Consider the following 12 films that contain carbon. Their surface energy and mean nearest-neighbour distance were calculated using UPET 0.3.1 at the PET-OMat-S level, and the results are given in the table.

```
crystal         crystal structure    film  surface energy (J/m²)  mean nearest-neighbour distance (Å)
CaC2(001)                  I4/mmm   9.5 Å                    0.7                               1.6861
Pd2BC2(110)                I4/mmm   6.1 Å                    0.8                               1.7102
Na5LiC6(010)                 Imm2   6.1 Å                    0.4                               1.8757
NbCr3C4(100)                 C2/m   4.8 Å                    2.2                               1.8857
NbVC2(11-20)                P-6m2   7.6 Å                    2.8                               1.9510
Ga3InC3(11-20)              P-6m2   3.4 Å                    1.0                               1.9625
SnGeSiC(11-20)               P3m1   3.7 Å                    0.7                               2.0084
Zr3CN2(10-10)               P-3m1   5.7 Å                    2.5                               2.1002
Ta2NbC3(10-10)              P-3m1  13.7 Å                    3.0                               2.1437
TaC(11-20)                WC type   9.1 Å                    2.3                               2.1619
Ta2C(10-10)             CdI2 type  16.1 Å                    3.2                               2.1700
Hf3CN2(10-10)               P-3m1  11.0 Å                    2.5                               2.1724
```

Of all the crystals listed, Hf3CN2(10-10) has the largest mean nearest-neighbour distance (2.1724 Å) and CaC2(001) the smallest (1.6861 Å). Crystals with a larger mean nearest-neighbour distance tend, on the whole, to have a higher surface energy as well.

Compare SnGeSiC(11-20) with NbCr3C4(100): SnGeSiC(11-20) has the larger mean nearest-neighbour distance, 2.0084 Å as against 1.8857 Å, and yet its surface energy (0.7 J/m²) is lower than that of NbCr3C4(100) (2.2 J/m²). A near match in mean nearest-neighbour distance between Na5LiC6(010) and NbCr3C4(100) (1.8757 Å against 1.8857 Å) does not carry over to the surface energy, which is 0.4 J/m² for Na5LiC6(010) and 2.2 J/m² for NbCr3C4(100).